**Computed mean nearest-neighbour distance, maximum atomic spin moment and surface energy for films with (0001) faces**

Here are the mean nearest-neighbour distance, maximum atomic spin moment and surface energy I calculated for 6 films with (0001) faces, using PBE as implemented in VASP 6.6.1.

```
crystal	crystal structure	film	mean nearest-neighbour distance (Å)	max. spin moment of an atom (μB)	surface energy (J/m²)
TiNiO3(0001)	R-3	4.6 Å	1.83	1.53	1.699
Gd2O3(0001)	P-3m1	11.9 Å	2.33	6.77	0.708
Co(0001)	hcp	14.1 Å	2.44	1.75	2.127
Ni(0001)	hcp	4.1 Å	2.44	0.68	1.802
Co3W(0001)	P6_3/mmc	8.2 Å	2.45	0.66	2.718
Gd(0001)	hcp	8.7 Å	3.53	7.05	0.885
```

The maximum atomic spin moment tends to move opposite to the surface energy, in the sense that crystals whose surface energy is higher mostly have a smaller maximum atomic spin moment. An example that does not follow the pattern is Co(0001), whose surface energy of 2.127 J/m² exceeds the 1.699 J/m² of TiNiO3(0001), while the maximum atomic spin moment of Co(0001) (1.75 μB) is larger than that of TiNiO3(0001) (1.53 μB).